### Calculated formation energy, maximum atomic spin moment, degree of spin polarisation near the Fermi level and density of states near the Fermi level of crystals that contain oxygen

Calculations with PBEsol, run in Quantum ESPRESSO, provide the formation energy, maximum atomic spin moment, degree of spin polarisation near the Fermi level and density of states near the Fermi level of the 11 crystals that contain oxygen below.

| crystal | structure | formation energy (eV/atom) | max. spin moment of an atom (μB) | degree of spin polarisation (%) | DOS within 0.2 eV of the Fermi level (states/eV per atom) |
|---|---|---|---|---|---|
| SrCaVO4 | I4mm | −2.883 | 0.585 | 81.8 | 0.31 |
| Ti2NbO6 | C222 | −2.785 | 0.206 | 57.0 | 0.48 |
| Ba2TiReO6 | Fm-3m | −2.693 | 0.159 | 11.4 | 0.44 |
| Sr2NbRuO6 | I4/m | −2.537 | 0.577 | 74.8 | 0.33 |
| Li2HfVO4 | P4/mmm | −2.530 | 1.399 | 46.1 | 0.26 |
| Ba2VSbO6 | Fm-3m | −2.350 | 1.472 | 98.8 | 0.58 |
| Ti2MnCuO6 | R3 | −2.294 | 3.076 | 97.3 | 0.30 |
| InCuSn2O6 | Pmm2 | −1.207 | 0.164 | 68.7 | 0.21 |
| Na2NiGeO4 | P-3m1 | −0.983 | 0.577 | 27.7 | 0.54 |
| Cd2FeAgO4 | P2/m | −0.790 | 3.272 | 3.8 | 0.27 |
| Fe4Co4CO | Pmmm | −0.033 | 2.736 | 50.5 | 0.68 |

The table places Fe4Co4CO at the top in density of states near the Fermi level with 0.68 states/eV per atom and InCuSn2O6 at the bottom with 0.21 states/eV per atom. The table reveals no clear link between the degree of spin polarisation near the Fermi level and the density of states near the Fermi level. With degrees of spin polarisation near the Fermi level of 98.8 % and 97.3 %, Ba2VSbO6 and Ti2MnCuO6 are close in degree of spin polarisation near the Fermi level. Their densities of states near the Fermi level, 0.58 states/eV per atom and 0.30 states/eV per atom, are not.